## Calculated minimum direct gap and mean nearest-neighbour distance of films with (110) faces that contain selenium

The table lists the minimum direct gap and mean nearest-neighbour distance of 8 films with (110) faces that contain selenium, all calculated with PBEsol in GPAW.

```
crystal        crystal structure                     film  minimum direct gap (eV)  mean nearest-neighbour distance (Å)
SrSe(110)              rock salt                   13.2 Å                     1.94                                3.025
CsYHgSe3(110)               Cmcm                    8.1 Å                     2.27                                2.778
Na2Se3(110)               Cmc2_1                   17.3 Å                     0.74                                2.652
Cd2TeSe(110)                   –   9 Å, Te at the surface                     1.22                                2.627
HfTiSe4(110)            I4_1/amd                    9.3 Å                     0.78                                2.432
Zn5Se3S2(110)                  –   10 Å, S at the surface                     1.76                                2.344
GeSe2(110)                 I-42d                   14.3 Å                     1.38                                2.333
Zn5Se2S3(110)                  –  10 Å, Se at the surface                     2.09                                2.300
```

The mean nearest-neighbour distance and the minimum direct gap show no clear relation in this table.